Films that contain phosphorus compared by band gap, mean nearest-neighbour distance and surface energy

Here we compare band gap, mean nearest-neighbour distance and surface energy for 10 films that contain phosphorus. The values come from calculations with PBEsol, run in the unnamed plane-wave code.

| crystal | crystal structure | film | band gap (eV) | mean nearest-neighbour distance (Å) | surface energy (J/m²) |
|---|---|---|---|---|---|
| AlGa3P2N2(010) | Cm | 3.5 Å | 2.5 | 1.951 | 0.683 |
| GaAlP2(11-20) | R3m | 11.6 Å | 1.1 | 2.340 | 0.944 |
| Al2SbP(11-20) | P3m1 | 18.4 Å | 0.6 | 2.431 | 0.502 |
| BaNaP(10-10) | P-62m | 6.8 Å | 0.5 | 2.968 | 0.639 |
| GaIn2P3(11-20) | P3m1 | 6.1 Å | 0.5 | 2.432 | 0.745 |
| ThAgPO(100) | P4/nmm | 4.0 Å | 0.2 | 2.370 | 1.240 |
| YP5(001) | P2_1/m | 5.2 Å | 0.0 | 2.246 | 1.037 |
| Ta2As3P(010) | Cm | 6.7 Å | 0.0 | 2.504 | 1.921 |
| AlBP2(010) | Cm | 5.0 Å | 0.0 | 2.032 | 1.082 |
| YP(001) | rock salt | 16.8 Å | 0.0 | 2.773 | 0.847 |

Compare band gap with mean nearest-neighbour distance. No clear pattern emerges in this table. Compare the two ends. BaNaP(10-10) shows the largest mean nearest-neighbour distance, 2.968 Å. AlGa3P2N2(010) shows the smallest mean nearest-neighbour distance, 1.951 Å.